# Calculated density and volume per atom of crystals of space group P-1

Listed below are 12 crystals of space group P-1 with their density and volume per atom. These are calculated values, obtained with PBE in VASP 6.6.1. I should add that the mean atomic mass comes from the formula, not from the calculations.

| crystal | density (g/cm³) | mean atomic mass (u) | volume per atom (Å³) |
|---|---|---|---|
| Rb | 1.5 | 85.5 | 94.0 |
| NaSr | 1.9 | 55.3 | 48.6 |
| Pb | 10.7 | 207.2 | 32.2 |
| AuBi5 | 10.7 | 207.0 | 32.2 |
| SbP | 4.8 | 76.4 | 26.1 |
| Nb2PdSe4 | 7.1 | 86.9 | 20.2 |
| Sr4SnN4 | 4.9 | 58.4 | 19.8 |
| Ta | 16.1 | 180.9 | 18.6 |
| Na2B5 | 1.3 | 14.3 | 18.6 |
| Zn3Al | 5.8 | 55.8 | 16.1 |
| MoH4 | 3.6 | 20.0 | 9.2 |
| LiF | 2.6 | 13.0 | 8.3 |

The density and the mean atomic mass tend to rise together: crystals with a higher density mostly show a higher mean atomic mass. For Zn3Al and Rb the tendency is reversed. The density is 5.8 g/cm³ for Zn3Al and 1.5 g/cm³ for Rb, while the mean atomic mass is 55.8 u and 85.5 u, so that the mean atomic mass of Zn3Al is lower despite its higher density. Although the atoms of Rb are heavier, it is the less dense of the two. Its volume per atom of 94.0 Å³, compared with 16.1 Å³ for Zn3Al, more than offsets the extra mass.

It should be kept in mind that PBE usually yields slightly larger volumes than measured, and hence slightly low densities.